Listed below are 9 point defects in crystals that contain tin and their change in volume per atom, distance to the site's neighbours and density of states near the Fermi level, each computed in the unnamed code with HSE06.

```json
[
  {"crystal": "Cu3Sn", "crystal structure": "P6_3/mmc", "defect": "16.7% Mn", "change in volume (%)": 4.667, "mean distance to neighbours (Å)": 2.7757, "DOS within 0.4 eV of the Fermi level (states/eV per atom)": 0.207},
  {"crystal": "CuSn", "crystal structure": "NiAs type", "defect": "Au-doped, cell of 32 atoms", "change in volume (%)": 1.407, "mean distance to neighbours (Å)": 2.7613, "DOS within 0.4 eV of the Fermi level (states/eV per atom)": 0.251},
  {"crystal": "Ti2Sn", "crystal structure": "P6_3/mmc", "defect": "Nb-doped, cell of 36 atoms", "change in volume (%)": 0.288, "mean distance to neighbours (Å)": 3.0171, "DOS within 0.4 eV of the Fermi level (states/eV per atom)": 0.514},
  {"crystal": "CoSn2", "crystal structure": "I4/mcm", "defect": "6.25% Sb", "change in volume (%)": 0.048, "mean distance to neighbours (Å)": 3.1184, "DOS within 0.4 eV of the Fermi level (states/eV per atom)": 0.338},
  {"crystal": "AuSn", "crystal structure": "NiAs type", "defect": "Zr-doped, cell of 32 atoms", "change in volume (%)": -0.379, "mean distance to neighbours (Å)": 2.8436, "DOS within 0.4 eV of the Fermi level (states/eV per atom)": 0.349},
  {"crystal": "Pd5GeSn", "crystal structure": "P4/mmm", "defect": "Mg-doped, cell of 28 atoms", "change in volume (%)": -0.489, "mean distance to neighbours (Å)": 2.8309, "DOS within 0.4 eV of the Fermi level (states/eV per atom)": 0.171},
  {"crystal": "Au5Sn", "crystal structure": "R32", "defect": "Sc-doped, cell of 24 atoms", "change in volume (%)": -0.716, "mean distance to neighbours (Å)": 2.9178, "DOS within 0.4 eV of the Fermi level (states/eV per atom)": 0.261},
  {"crystal": "Ti5Sn3", "crystal structure": "P6_3/mcm", "defect": "Al-doped, cell of 32 atoms", "change in volume (%)": -0.869, "mean distance to neighbours (Å)": 2.8324, "DOS within 0.4 eV of the Fermi level (states/eV per atom)": 0.503},
  {"crystal": "Sn", "crystal structure": "diamond", "defect": "6.25% Fe", "change in volume (%)": -2.383, "mean distance to neighbours (Å)": 2.7000, "DOS within 0.4 eV of the Fermi level (states/eV per atom)": 0.192}
]
```

The distances to the site's neighbours roughly follow the densities of states near the Fermi level, with the larger distances to the site's neighbours found mostly among the crystals of higher density of states near the Fermi level. Compare Au-doped CuSn and Mg-doped Pd5GeSn: the density of states near the Fermi level is higher for Au-doped CuSn (0.251 states/eV per atom against 0.171 states/eV per atom), whereas the distance to the site's neighbours of Au-doped CuSn is smaller (2.7613 Å against 2.8309 Å). This does not follow the tendency. The densities of states near the Fermi level range from 0.171 states/eV per atom for Mg-doped Pd5GeSn to 0.514 states/eV per atom for Nb-doped Ti2Sn.